The table lists the minimum direct gaps of 6 crystals that contain vanadium, as calculated with rSCAN in Quantum ESPRESSO 7.5. Prior to these calculations, the structures had been relaxed with r2SCAN. The mean atomic mass is not a calculated result but follows from the formula.

| crystal | minimum direct gap (eV) | mean atomic mass (u) |
|---|---|---|
| SrVN2 (P2_1/c) | 0.4 | 41.6 |
| Ta3VN4O4 (Cm) | 1.6 | 59.5 |
| TaNb2VO10 (Pm) | 1.6 | 41.3 |
| TaVO5 (I4mm) | 0.4 | 44.6 |
| NbVO5 (Cm) | 2.3 | 32.0 |
| V2Cd2O7 (C2/m) | 3.1 | 39.9 |

A tendency is seen for the mean atomic mass to be lower in crystals whose minimum direct gap is larger. This does not hold for Ta3VN4O4 and SrVN2. The minimum direct gap of Ta3VN4O4 is larger, 1.6 eV against 0.4 eV, while its mean atomic mass is higher, 59.5 u against 41.6 u.